Calculated transverse speed of sound, volume per atom and Poisson's ratio of crystals of space group Cm that contain oxygen

The following table contains calculated transverse speed of sound, volume per atom and Poisson's ratio for 14 crystals of space group Cm that contain oxygen. All calculations used SevenNet-0 and were run in SevenNet 0.13.0.

| crystal | transverse speed of sound (km/s) | volume per atom (Å³) | Poisson's ratio |
|---|---|---|---|
| Zn2CuO3 | 2.2 | 12.190 | 0.402 |
| TaV2MoO8 | 2.5 | 13.374 | 0.383 |
| MgZnCd3O5 | 2.2 | 15.006 | 0.381 |
| Sc2In4O9 | 2.6 | 12.361 | 0.379 |
| Ag2HgSiTe2SeO | 1.1 | 26.805 | 0.373 |
| Mg2ZnCd2O5 | 2.6 | 14.064 | 0.362 |
| Zn2Al3GaO8 | 3.5 | 10.306 | 0.353 |
| NaMn2HO5 | 2.3 | 11.647 | 0.338 |
| MgZnGe2O6 | 2.9 | 11.436 | 0.328 |
| Mg3In2GeO8 | 3.3 | 12.140 | 0.326 |
| Sc5InO9 | 3.5 | 11.678 | 0.316 |
| LuGaO3 | 2.0 | 16.898 | 0.292 |
| Gd3GaO6 | 2.2 | 15.686 | 0.282 |
| Si2GeO6 | 5.0 | 9.046 | 0.262 |

Across the table, the volume per atom is largest for Ag2HgSiTe2SeO (26.805 Å³) and smallest for Si2GeO6 (9.046 Å³). Crystals with a higher transverse speed of sound generally have a smaller volume per atom, although the trend is not without exceptions. Mg2ZnCd2O5 and Zn2CuO3 provide a counterexample. The transverse speed of sound of Mg2ZnCd2O5 is higher (2.6 km/s against 2.2 km/s), but the volume per atom of Mg2ZnCd2O5 is larger (14.064 Å³ against 12.190 Å³).